**Summary of maximum zone-centre phonon frequency without LO shift, elastic constant C33, volume per atom and elastic constant C12 for crystals of space group P4/mmm**

We calculated the maximum zone-centre phonon frequency without LO shift, elastic constant C33, volume per atom and elastic constant C12 of 11 crystals of space group P4/mmm with PET-OMAD-S, using UPET, and the results are given below.

```
crystal     max. phonon at Γ, no LO shift (cm⁻¹)  C33 (GPa)  volume per atom (Å³)  C12 (GPa)
CsHgIBr2                                  142.26      50.06                  36.4         18
CsIn4Se3                                  124.30      13.39                  33.1         28
Cs2CuAsBr6                                152.83      41.35                  29.7         17
Na5ICl4                                   241.23      67.90                  25.1         20
YPbPS                                     210.28     152.37                  23.6         76
Y6InPbC2                                  494.30     176.55                  23.0         29
LiAgSe                                    288.71     207.24                  23.0         16
Sc6CdB2Sb                                 504.59     176.50                  19.6         29
MgZnAu6                                   233.00     168.26                  16.5        125
ZrTiCN                                    655.82     477.23                  11.0        179
Be2PtRu                                   498.07     356.83                  10.8        168
```

For elastic constant C12, the extremes were ZrTiCN at 179 GPa and LiAgSe at 16 GPa. Crystals with a higher elastic constant C12 mostly had a smaller volume per atom. A counterexample was CsIn4Se3 compared with LiAgSe. Its elastic constant C12 of 28 GPa exceeded the 16 GPa of LiAgSe, but its volume per atom of 33.1 Å³ was larger than the 23.0 Å³ of LiAgSe. The mean elastic constant C12 was 21 GPa for the 3 crystals that contain caesium, against 80 GPa for the rest.